I ran PBEsol calculations in ABINIT 10.8.3 on 12 crystals of space group I-4m2, and the table below collects their shear modulus, minimum direct gap and mean nearest-neighbour distance.

| crystal | shear modulus (GPa) | minimum direct gap (eV) | mean nearest-neighbour distance (Å) |
|---|---|---|---|
| MgZn2Se2S | 23 | 1.824 | 2.413 |
| Zn2HgTe3 | 20 | 0.391 | 2.665 |
| AlGa2SbP2 | 41 | 0.479 | 2.427 |
| Be2CdS3 | 40 | 2.610 | 2.183 |
| Al2GaSb3 | 30 | 0.687 | 2.659 |
| Zn2CdS3 | 27 | 1.566 | 2.359 |
| HfGeO4 | 61 | 3.400 | 1.927 |
| Al2GaP3 | 48 | 1.730 | 2.366 |
| Zn2CdSe2S | 24 | 1.019 | 2.426 |
| In2BP3 | 41 | 0.266 | 2.303 |
| B3PN2 | 254 | 1.488 | 1.670 |
| AlGa2AsP2 | 47 | 1.348 | 2.382 |

Of all entries, B3PN2 shows the highest shear modulus, 254 GPa. At the other end is Zn2HgTe3, with 20 GPa. I see a tendency for a larger mean nearest-neighbour distance to go with a lower shear modulus. It is not without exceptions.

I note an exception in AlGa2SbP2 and Zn2CdS3. The mean nearest-neighbour distance is 2.427 Å for AlGa2SbP2 and 2.359 Å for Zn2CdS3, and the shear modulus is 41 GPa and 27 GPa, so the shear modulus of AlGa2SbP2 is higher. I find another exception in Al2GaSb3 and MgZn2Se2S: Al2GaSb3 has the larger mean nearest-neighbour distance of the two (2.659 Å versus 2.413 Å) and still shows a higher shear modulus (30 GPa versus 23 GPa).